The table below lists the maximum gap near the Fermi level, distance to the site's neighbours and maximum atomic spin moment of 8 point defects in crystals that contain vanadium, calculated with PBE in the unnamed code.

```
crystal	crystal structure	defect	max. gap near the Fermi level (eV)	mean distance to neighbours (Å)	max. spin moment of an atom (μB)
Na3VO4	I-42m	Ti-doped, cell of 32 atoms	3.69	1.8274	0.19
Sr2VGaO6	Fm-3m	F-doped, cell of 40 atoms	1.42	2.0856	0.24
V2ZnO6	C2	Ti-doped, cell of 36 atoms	2.34	1.7821	0.30
V2Cd2O7	C2/m	P-doped, cell of 33 atoms	0.97	2.2529	0.33
VCu3S4	P-43m	Mo-doped, cell of 32 atoms	0.94	2.2814	0.35
V2MoO8	–	Sn-doped, sheet, cell of 33 atoms	0.92	2.0272	0.81
VS2O8	R3	F-doped, cell of 33 atoms	1.36	1.6824	1.20
V2Mn2O7	C2/m	Cu-doped, cell of 33 atoms	0.37	2.3135	3.68
```

At 2.3135 Å, the distance to the site's neighbours of Cu-doped V2Mn2O7 is the largest listed, whereas that of F-doped VS2O8, at 1.6824 Å, is the smallest. There is a broad tendency for the distance to the site's neighbours to move opposite to the maximum gap near the Fermi level, so that a larger maximum gap near the Fermi level mostly comes with a smaller distance to the site's neighbours. Not every pair follows it, however. For Ti-doped Na3VO4 the maximum gap near the Fermi level is 3.69 eV and for F-doped VS2O8 it is 1.36 eV, so Ti-doped Na3VO4 has the larger maximum gap near the Fermi level, but its distance to the site's neighbours of 1.8274 Å is larger than the 1.6824 Å found for F-doped VS2O8.